For 13 crystals of space group P3m1, the elastic constant C13 and shear modulus below were calculated with MACE-MPA-0 in MACE 0.3.16.

```json
[
  {"crystal": "HfTa4NbC2N4", "C13 (GPa)": 166.71, "shear modulus (GPa)": 120.0},
  {"crystal": "Zr2NbAl3N6", "C13 (GPa)": 140.99, "shear modulus (GPa)": 107.2},
  {"crystal": "Ta3Cr3C4", "C13 (GPa)": 164.38, "shear modulus (GPa)": 106.5},
  {"crystal": "CoCuAu", "C13 (GPa)": 87.59, "shear modulus (GPa)": 47.3},
  {"crystal": "YGaN2", "C13 (GPa)": 78.00, "shear modulus (GPa)": 35.3},
  {"crystal": "Si5Ge5C2", "C13 (GPa)": 62.22, "shear modulus (GPa)": 33.0},
  {"crystal": "V4GeSnC4", "C13 (GPa)": 87.15, "shear modulus (GPa)": 30.7},
  {"crystal": "CaTiTeO2", "C13 (GPa)": 53.59, "shear modulus (GPa)": 25.5},
  {"crystal": "MgHgO2", "C13 (GPa)": 60.45, "shear modulus (GPa)": 19.6},
  {"crystal": "ZnCd2HgO4", "C13 (GPa)": 78.46, "shear modulus (GPa)": 17.4},
  {"crystal": "AlGaBi2", "C13 (GPa)": 30.21, "shear modulus (GPa)": 17.0},
  {"crystal": "CdCu5O6", "C13 (GPa)": 93.64, "shear modulus (GPa)": 14.5},
  {"crystal": "MgCd3Te4", "C13 (GPa)": 20.83, "shear modulus (GPa)": 11.8}
]
```

Crystals with a higher shear modulus mostly have a higher elastic constant C13. An exception: Si5Ge5C2 has a higher shear modulus than CdCu5O6 (33.0 GPa against 14.5 GPa), and still its elastic constant C13 of 62.22 GPa is lower than that of CdCu5O6, 93.64 GPa. The highest shear modulus belongs to HfTa4NbC2N4, at 120.0 GPa, and the lowest shear modulus to MgCd3Te4, at 11.8 GPa.